### Table of net spin moments per atom: crystals of space group C2/m

Calculated with r2SCAN in VASP, the net spin moments per atom of 12 crystals of space group C2/m are collected in the table below. Structures come from a prior relaxation with PBE+U. The mean atomic mass column is derived from each formula rather than computed.

\begin{tabular}{lrr}
\hline
crystal & mean atomic mass (u) & net moment per atom (μB) \\
\hline
Rb2Mn8O17 & 32.7 & 0.889 \\
KMn2Ag7O6 & 62.5 & 0.484 \\
Ti2MnAgF11 & 31.2 & 0.333 \\
Li2Mn3AsO8 & 27.3 & 0.286 \\
Zr2FeCuF11 & 34.1 & 0.266 \\
Sr3HfCr2O9 & 46.0 & 0.134 \\
Ba2Mg2NiF10 & 38.1 & 0.134 \\
Cs2Ti6V2O17 & 34.3 & 0.074 \\
Zn3CrNi3O8 & 36.8 & 0.020 \\
Fe3Bi2SbO9 & 56.7 & 0.000 \\
Mn2SeO5 & 33.6 & 0.000 \\
KNi2O3 & 34.1 & 0.000 \\
\hline
\end{tabular}

Of the crystals listed, 5 contain manganese. Their mean net spin moment per atom is 0.398 μB, while that of the others is 0.090 μB. Sorting by the net spin moment per atom leaves the mean atomic mass without a clear pattern.